The table lists effective electron mass, effective hole mass and band gap for 7 single layers, calculated with rev-vdW-DF2 in VASP 6.6.1.

| crystal | electron mass (mₑ) | hole mass (mₑ) | band gap (eV) |
|---|---|---|---|
| ScHO2 | 0.9 | 0.783 | 3.759 |
| As3H5O10 | 0.7 | 4.026 | 3.299 |
| GaInS3 | 0.3 | 0.766 | 1.970 |
| WMo3O12 | 0.3 | 1.190 | 1.117 |
| CdPTe3 | 0.1 | 0.194 | 0.712 |
| Sb4Te4SeS | 0.1 | 0.356 | 0.859 |
| BiSb3Te6 | 0.1 | 0.505 | 0.764 |

In most pairs, the crystal with the larger effective electron mass also has the larger band gap. For the 3 crystals that contain tellurium, the mean band gap is 0.778 eV. For all other crystals it is 2.536 eV.